Band gaps of crystals of two elements

The rows hold 11 crystals of two elements. Their band gaps are calculated values, obtained with HSE03 in the unnamed plane-wave code. Before these calculations, each structure was relaxed with PBEsol. Mean atomic mass comes from the formula alone, not from the calculations.

| crystal | structure | band gap (eV) | mean atomic mass (u) |
|---|---|---|---|
| TiO2 | Pnma | 4.5 | 26.6 |
| ZrO2 | fluorite | 4.8 | 41.1 |
| SnO2 | P6_222 | 3.4 | 50.2 |
| SnO2 | Pbca | 2.8 | 50.2 |
| GaP | rock salt | 0.0 | 50.3 |
| ZrS2 | Pca2_1 | 1.5 | 51.8 |
| PdS2 | Pa-3 | 0.0 | 56.8 |
| InN | wurtzite | 0.5 | 64.4 |
| GaAs | wurtzite | 1.3 | 72.3 |
| InAs | wurtzite | 0.3 | 94.9 |
| InAs | zinc blende | 0.3 | 94.9 |

- Mean atomic mass and band gap run in opposite directions, as a rule. A higher mean atomic mass mostly comes with a smaller band gap.
- Exceptions exist. Take GaAs: its mean atomic mass, 72.3 u, is higher than that of GaP, 50.3 u. Yet its band gap, 1.3 eV, is larger than that of GaP, 0.0 eV.
- SnO2 (P6_222) and GaP have nearly the same mean atomic mass, 50.2 u and 50.3 u. Their band gap differs clearly, 3.4 eV against 0.0 eV.